**Calculated band gap and volume per atom for crystals that contain fluorine**

This entry lists 6 crystals that contain fluorine together with their band gap and volume per atom, which I obtained from vdW-DF-cx calculations in SIESTA 5.4.2. Mean atomic masses follow from the formulas and are given here only for comparison.

\begin{tabular}{lrrr}
\hline
crystal & mean atomic mass (u) & band gap (eV) & volume per atom (Å³) \\
\hline
SrF2 (fluorite) & 42 & 7.03 & 16.0 \\
CaHfF6 (Fm-3m) & 42 & 7.50 & 19.4 \\
K2NiF6 (Fm-3m) & 28 & 1.56 & 15.0 \\
CaF2 (fluorite) & 26 & 7.35 & 13.6 \\
MgF2 (fluorite) & 21 & 6.25 & 10.4 \\
H4NF (P6\_3mc) & 6 & 6.37 & 10.0 \\
\hline
\end{tabular}

The volume per atom ranges from 10.0 Å³ for H4NF to 19.4 Å³ for CaHfF6. I see the mean atomic mass and the volume per atom rising together in most cases: a crystal with a higher mean atomic mass usually has a larger volume per atom. In the series MgF2 10.4 Å³, CaF2 13.6 Å³, SrF2 16.0 Å³, where only one element changes down its group, the volume per atom increases every time.